The following 10 films with (110) faces were calculated with r2SCAN. The program was VASP. The table shows their surface energy, band gap and mean nearest-neighbour distance.

```
crystal        crystal structure    film  surface energy (J/m²)  band gap (eV)  mean nearest-neighbour distance (Å)
BeNi(110)              CsCl type   9.1 Å                  2.524            0.0                                 2.22
Al3Ru2(110)               I4/mmm   6.5 Å                  2.207            0.0                                 2.53
RuGe(110)              CsCl type   4.2 Å                  1.504            0.0                                 2.57
Ba2YNbO6(110)              Fm-3m   8.9 Å                  1.433            2.7                                 2.15
LiLu2Pt(110)             Heusler   4.8 Å                  1.114            0.0                                 2.80
LaSe(110)              rock salt  12.8 Å                  0.941            0.0                                 2.99
PbO2(110)                 rutile   7.1 Å                  0.753            0.7                                 2.13
Ca2AuBi(110)             Heusler   5.3 Å                  0.559            0.4                                 3.06
LiCl(110)              rock salt   3.6 Å                  0.302            6.0                                 2.29
RbBr(110)              rock salt   9.9 Å                  0.226            4.5                                 3.37
```

On the whole, the surface energy is lower where the band gap is larger. This is a tendency, not a law. Ba2YNbO6(110) is an exception. Its band gap is larger than that of LaSe(110) (2.7 eV against 0.0 eV). Yet its surface energy, 1.433 J/m², is higher than that of LaSe(110), 0.941 J/m².